We report the density and band gap of 10 crystals of space group P6_3/mmc. All values were computed with r2SCAN in the unnamed plane-wave code.

```
crystal  density (g/cm³)  band gap (eV)
KCl                 1.60           5.35
BeS                 1.88           4.43
KF                  2.10           5.96
KBr                 2.21           4.76
NaF                 2.36           6.34
KI                  2.48           4.35
Zr3Si               6.29           0.00
NbH2                6.66           0.00
BiTe                6.75           0.00
BiSe2               7.12           0.00
```

In most cases, the crystals with a larger band gap have a lower density. NaF and BeS form an exception. NaF leads in band gap, with 6.34 eV against 4.43 eV. Its density is higher nonetheless, with 2.36 g/cm³ against 1.88 g/cm³.

We separate the 4 crystals that contain potassium from the rest. Their mean band gap is 5.10 eV, against 1.79 eV for the others. Along the series KF 5.96 eV, KCl 5.35 eV, KBr 4.76 eV, KI 4.35 eV, one element moves down its group. The band gap falls at each step.